Point defects in crystals that contain lithium compared by defect formation energy, outward shift of the neighbours and maximum shift of a host atom

For 8 point defects in crystals that contain lithium we calculated the defect formation energy, outward shift of the neighbours and maximum shift of a host atom with PBE, using SIESTA 5.4.2. The results are collected in the table below.

| crystal | crystal structure | defect | defect formation energy (eV) | mean outward shift of neighbours (Å) | max. shift of a host atom (Å) |
|---|---|---|---|---|---|
| LiHF2 | R-3m | F vacancy, −2% biaxial strain in the (0001) plane, cell of 31 atoms | 6.63 | -0.5 | 0.52 |
| LiH2BrO | Cmcm | Li vacancy (2-fold site), cell of 39 atoms | 4.65 | 0.2 | 0.25 |
| LiPtF6 | R-3 | Pt-on-Li antisite, cell of 32 atoms | 4.17 | 0.0 | 0.13 |
| LiBr | rock salt | Li vacancy, cell of 53 atoms | 4.16 | 0.1 | 0.06 |
| NaLiSc2Te4 | P4/mmm | Li vacancy, cell of 31 atoms | 2.32 | 0.0 | 0.12 |
| Li15Si4 | I-43d | Li vacancy (12-fold site), cell of 37 atoms | 1.60 | -0.1 | 0.16 |
| LiAl2Ir | Heusler | Li vacancy, cell of 31 atoms | 0.68 | -0.1 | 0.10 |
| LiHg | CsCl type | Hg vacancy, cell of 31 atoms | 0.43 | -0.1 | 0.09 |

The largest maximum shift of a host atom in the table belongs to the F vacancy in LiHF2, and the smallest maximum shift of a host atom belongs to the Li vacancy in LiBr. In most rows, a larger maximum shift of a host atom is paired with a higher defect formation energy. Treat this as a tendency, not a rule. When the Li vacancy in Li15Si4 and the Li vacancy in LiBr are compared, the tendency is reversed: the Li vacancy in Li15Si4 has the larger maximum shift of a host atom, 0.16 Å against 0.06 Å, yet its defect formation energy is lower, 1.60 eV against 4.16 eV.

The defect energies are for neutral defects, with atoms exchanged against the pure elements.